The following table reports calculated values of the density, Poisson's ratio and estimated Vickers hardness for 6 crystals that contain gallium, obtained at the SevenNet-0+D3(BJ) level in SevenNet.

| crystal | structure | density (g/cm³) | Poisson's ratio | estimated Vickers hardness (GPa) |
|---|---|---|---|---|
| AlGa4N5 | R3m | 5.5 | 0.30 | 14 |
| Al2GaB3N6 | Cm | 4.0 | 0.31 | 17 |
| AlGa4As5 | R3m | 4.9 | 0.32 | 4 |
| Ga2BP3 | Pm | 4.0 | 0.34 | 5 |
| AlGa3B2P6 | Pm | 3.6 | 0.34 | 5 |
| AlGaBP3 | Pm | 3.3 | 0.34 | 5 |

In most of these crystals a higher Poisson's ratio is matched by a lower density, although this holds as a tendency rather than a rule. A counterexample is provided by AlGa4As5, whose Poisson's ratio is higher than that of Al2GaB3N6 (0.32 against 0.31) while its density is higher (4.9 g/cm³ against 4.0 g/cm³). Averaged over the 3 crystals that contain phosphorus, the density is 3.6 g/cm³, while the other crystals average 4.8 g/cm³.